# Computed mean nearest-neighbour distance, formation energy and density across crystals that contain nitrogen

We report the mean nearest-neighbour distance, formation energy and density of 7 crystals that contain nitrogen, calculated at the PBE level with SIESTA. The mean atomic mass is not a calculated result but follows from the formula. In general, PBE gives volumes slightly above measured values and densities slightly below them.

```
crystal        mean atomic mass (u)  mean nearest-neighbour distance (Å)  formation energy (eV/atom)  density (g/cm³)
ZrHfN2 (Fdd2)                 74.43                               2.2769                       -1.90           10.288
Ta5NbN6 (P-6)                 90.14                               2.0931                       -1.37           12.904
Nb4N5 (I4/m)                  49.07                               2.1206                       -1.28            7.141
Ti4C3N (R-3m)                 30.19                               2.1432                       -1.22            4.969
ScB3N4 (P3m1)                 16.68                               1.6294                       -0.99            3.577
ScMoN3 (P4mm)                 36.59                               1.9355                       -0.92            4.509
W3MoN4 (P3m1)                 87.94                               2.0043                       -0.28           12.223
```

In general, mean atomic mass and density rise together in this set. For ScMoN3 and Ti4C3N, the trend is reversed: 36.59 u against 30.19 u in mean atomic mass, but 4.509 g/cm³ against 4.969 g/cm³ in density, so the density of ScMoN3 is lower. Because density is mean atomic mass over volume per atom, the larger volume per atom of ScMoN3 (13.47 Å³, against 10.09 Å³ for Ti4C3N) makes it less dense than Ti4C3N, even though its atoms are heavier. The highest density in the table belongs to Ta5NbN6 (12.904 g/cm³), the lowest to ScB3N4 (3.577 g/cm³).